Computed values of density of states near the Fermi level, formation energy and volume per atom for crystals that contain platinum

Listed below are the density of states near the Fermi level, formation energy and volume per atom of 10 crystals that contain platinum. None of the values is taken from experiment: each was calculated with PBEsol, with GPAW used for the runs.

```
crystal	structure	DOS within 0.2 eV of the Fermi level (states/eV per atom)	formation energy (eV/atom)	volume per atom (Å³)
Ag2PtH4	I4/mmm	0.1	0.09	10.5
CoCu2Pt	P4mm	0.7	0.01	12.2
Fe2Ni2Pt3Ir	Pmmm	0.9	-0.12	13.1
PtIrSi2	Pmc2_1	0.1	-0.77	14.5
Al4Pt3Ir	Pm	0.3	-0.84	15.0
Al5PtW2	P4/mmm	0.5	-0.14	15.0
ZnGaAgPt	F-43m	0.3	-0.17	15.2
PtSi	rock salt	0.4	-0.34	15.7
LaNiPtSi2	I4mm	0.4	-0.90	17.1
Mg2Pt	antifluorite	0.3	-0.55	20.0
```

The volume per atom and the formation energy are seen to move in opposite directions in most cases, so that crystals with a larger volume per atom tend to show a lower formation energy. If ZnGaAgPt is compared with PtIrSi2, the tendency is seen to be reversed. The volume per atom of ZnGaAgPt (15.2 Å³) is larger than that of PtIrSi2 (14.5 Å³), whereas its formation energy (-0.17 eV/atom) is higher than that of PtIrSi2 (-0.77 eV/atom). Although the volume per atom is almost equal for Al4Pt3Ir (15.0 Å³) and ZnGaAgPt (15.2 Å³), a clear difference in formation energy is found, -0.84 eV/atom compared with -0.17 eV/atom.